The following values of refractive index and minimum optical phonon frequency were calculated for 7 crystals that contain selenium with r2SCAN, using the unnamed plane-wave code.

\begin{tabular}{lrr}
\hline
crystal & long-wavelength refractive index & min. optical phonon at Γ (cm⁻¹) \\
\hline
GeSe2 (C222\_1) & 2.63 & -32.56 \\
Zn3Cd2SeS4 (R3m) & 2.38 & 32.64 \\
SeO2 (P2\_12\_12\_1) & 1.94 & 44.73 \\
Be2Cd2Te3Se (C2) & 2.67 & 52.14 \\
Ba2CdSe2F2 (P-4m2) & 2.12 & 60.75 \\
TaCu3Se4 (P-43m) & 2.57 & 74.66 \\
Zn2SeS (I-42d) & 2.43 & 79.74 \\
\hline
\end{tabular}

Sorting by the refractive index does not bring the minimum optical phonon frequency into any recognizable order. Of the crystals listed, Zn2SeS has the highest minimum optical phonon frequency (79.74 cm⁻¹) and GeSe2 the lowest minimum optical phonon frequency (−32.56 cm⁻¹). Negative entries in the phonon frequency table denote imaginary frequencies. Where they occur, the structure is not stable in the given form.